**Density and volume per atom for a set of crystals of space group R-3m**

The table lists the density and volume per atom of 13 crystals of space group R-3m. All values were calculated with PBE in VASP 6.6.1.

```
crystal    density (g/cm³)  volume per atom (Å³)
Sn3O2                  6.9                  18.7
Li2H5                  0.8                   5.7
Si3Sn4                 5.3                  25.2
Sn2Sb3Te2              6.6                  31.0
In2B3                  6.6                  13.1
ScAl2                  2.8                  19.3
NaZr2                  4.4                  25.7
Ta2AlF3                9.2                  13.4
Bi2Te3                 7.3                  36.6
NaCa                   1.3                  40.5
KGe2                   3.4                  30.1
BaZrO2                 4.7                  22.9
Be2Se3                 4.8                  17.6
```

The largest value of the volume per atom is 40.5 Å³, for NaCa. The smallest is 5.7 Å³, for Li2H5. No clear tendency connects the volume per atom with the density in these crystals. Density is the mean atomic mass divided by the volume per atom. With mass in u and volume in Å³, multiply by 1.6605 to get g/cm³.